Using the unnamed code at the HSE06 level, we have calculated the change in volume per atom, distance to the site's neighbours and density of states near the Fermi level of 20 point defects in crystals that contain titanium. The results are collected in the table below.

```
crystal   crystal structure                      defect  change in volume (%)  mean distance to neighbours (Å)  DOS within 0.4 eV of the Fermi level (states/eV per atom)
Ti                      hcp                    5.56% Sr                   5.4                           3.0582                                                      0.730
Ti2InN             P6_3/mmc  Se-doped, cell of 32 atoms                   4.9                           2.3556                                                      0.383
TiN               rock salt  Ba-doped, cell of 54 atoms                   4.2                           2.3956                                                      0.302
Ti2O3                  R-3c                     16.7% F                   1.7                           2.2712                                                      0.206
Ti2N               I4_1/amd  Zr-doped, cell of 30 atoms                   1.6                           2.1800                                                      0.306
Ti5Se4                 I4/m   I-doped, cell of 27 atoms                   1.3                           2.7691                                                      0.517
Ti8C5                  R-3m                    3.12% Zr                   1.1                           2.2359                                                      0.333
TiS               NiAs type                    6.25% Se                   1.0                           2.5279                                                      0.369
Ti2GaC             P6_3/mmc   B-doped, cell of 32 atoms                   0.9                           2.1401                                                      0.286
Ti7TaC4                 R3m  Zr-doped, cell of 48 atoms                   0.8                           2.2338                                                      0.307
Ti2GaN             P6_3/mmc                     12.5% C                   0.7                           2.0753                                                      0.308
TiPt8                I4/mmm                    4.17% Au                   0.6                           2.8016                                                      0.653
Ti10Ga6C              P-31m                      10% Ta                   0.6                           2.6975                                                      0.569
Ti2Rh                I4/mmm                    5.56% Nb                   0.5                           2.8978                                                      0.344
Ti2O              CdI2 type  Mn-doped, cell of 27 atoms                   0.5                           2.3093                                                      0.225
Ti3In              P6_3/mmc  Pb-doped, cell of 24 atoms                   0.3                           2.9521                                                      0.610
Ti2AlC             P6_3/mmc  Nb-doped, cell of 32 atoms                   0.3                           2.1367                                                      0.273
Ti4As3                I-43d   V-doped, cell of 28 atoms                  -0.5                           2.6706                                                      0.567
TiAu                 P4/nmm  Cu-doped, cell of 32 atoms                  -0.8                           2.9463                                                      0.386
Ti2Cu                I4/mmm                      20% Ni                  -1.2                           2.7525                                                      0.393
```

The density of states near the Fermi level is highest for Ti with 5.56% Sr, at 0.730 states/eV per atom, and lowest for Ti2O3 with 16.7% F, at 0.206 states/eV per atom. A higher density of states near the Fermi level is, for the most part, accompanied by a larger distance to the site's neighbours. Comparing Ti2GaN with 12.5% C with Ti2O3 with 16.7% F illustrates a departure from the trend. With a density of states near the Fermi level of 0.308 states/eV per atom against 0.206 states/eV per atom, Ti2GaN with 12.5% C might be expected to follow the pattern, yet its distance to the site's neighbours of 2.0753 Å is smaller than the 2.2712 Å found for Ti2O3 with 16.7% F. Se-doped Ti2InN and Cu-doped TiAu have nearly the same density of states near the Fermi level (0.383 states/eV per atom and 0.386 states/eV per atom) but clearly different values of the distance to the site's neighbours (2.3556 Å and 2.9463 Å).